Surface energy and mean nearest-neighbour distance of films with (101) faces

Listed below are 11 films with (101) faces together with their surface energy and mean nearest-neighbour distance, each obtained from a PET-OMat-S calculation in UPET 0.3.1.

```
crystal,crystal structure,film,surface energy (J/m²),mean nearest-neighbour distance (Å)
TaSn2(101),I4/mcm,10.8 Å,1.00,2.847
CoNiSi4(101),P4/mmm,6.2 Å,1.29,2.295
Hf4NiP(101),P4/mcc,4.0 Å,1.70,2.604
SrCo2As2(101),I4/mmm,3.8 Å,0.90,2.476
YB2C2(101),P4/mbm,8.8 Å,1.82,1.701
ZnIn2(101),I4/mcm,6.6 Å,0.42,2.825
Co2B(101),I4/mcm,6.5 Å,2.67,2.037
KInTe2(101),I4/mcm,8.5 Å,0.27,2.974
Hf2Ga(101),I4/mcm,10.4 Å,1.78,2.774
Cu2SiO4(101),I-42m,3.9 Å,0.47,1.703
Cs2SnI4Br2(101),I4/mmm,20.5 Å,0.02,3.036
```

Of the crystals listed, Cs2SnI4Br2(101) has the largest mean nearest-neighbour distance, at 3.036 Å, and YB2C2(101) the smallest mean nearest-neighbour distance, at 1.701 Å. As a rule, though not without exceptions, the crystals with a higher surface energy are those with a smaller mean nearest-neighbour distance. Hf2Ga(101) and Cu2SiO4(101) illustrate an exception: the surface energy of Hf2Ga(101) (1.78 J/m²) is higher than that of Cu2SiO4(101) (0.47 J/m²), but the mean nearest-neighbour distance of Hf2Ga(101) (2.774 Å) is larger than that of Cu2SiO4(101) (1.703 Å).